The table below lists the calculated volume per atom, shear modulus, minimum optical phonon frequency and maximum zone-centre phonon frequency without LO shift of 16 crystals of space group Pmmm. All values were obtained with PET-OMat-S in UPET.

| crystal | volume per atom (Å³) | shear modulus (GPa) | min. optical phonon at Γ (cm⁻¹) | max. phonon at Γ, no LO shift (cm⁻¹) |
|---|---|---|---|---|
| Ce4Cu2AuPd | 21.42 | 23 | -43.8 | 176 |
| LiLaCdP2 | 20.23 | 32 | 49.5 | 327 |
| Mn2HgSn | 18.04 | 25 | 49.5 | 188 |
| TaNbMo2 | 16.91 | 59 | 146.8 | 246 |
| NiAg2Pd | 15.34 | 38 | 81.7 | 200 |
| HfTi2V2Si3 | 14.89 | 54 | 91.8 | 383 |
| MnFePdPt | 14.38 | 65 | 101.2 | 231 |
| CoPdPtW | 14.25 | 105 | 39.8 | 203 |
| TaAlCoRu | 14.08 | 84 | 136.9 | 352 |
| MnFe3Pd2Pt2 | 14.06 | 54 | 82.0 | 250 |
| NbAlCoNi | 13.39 | 54 | -58.1 | 294 |
| Y3Sc4AlN8 | 12.45 | 125 | 67.8 | 668 |
| Fe3Ni4Hg | 12.36 | 67 | 91.0 | 267 |
| HfTiNb2O8 | 12.07 | 80 | -138.0 | 745 |
| CoCu7 | 11.68 | 54 | 59.2 | 253 |
| TiTa7C8 | 11.12 | 179 | 78.1 | 646 |

The volume per atom ranges from 11.12 Å³ for TiTa7C8 up to 21.42 Å³ for Ce4Cu2AuPd. In general, the shear modulus is lower where the volume per atom is larger, although the trend is not strict. The trend does not hold for CoPdPtW and CoCu7. Although the volume per atom of CoPdPtW, 14.25 Å³, is larger than that of CoCu7, 11.68 Å³, its shear modulus is higher, at 105 GPa against 54 GPa. MnFePdPt and NbAlCoNi likewise do not follow the pattern: with a volume per atom of 14.38 Å³, MnFePdPt lies above NbAlCoNi at 13.39 Å³, but the shear modulus of MnFePdPt, 65 GPa, is higher than the 54 GPa found for NbAlCoNi.

Where the table lists a negative phonon frequency, this should be read as an imaginary frequency, which means the structure is not stable in this form.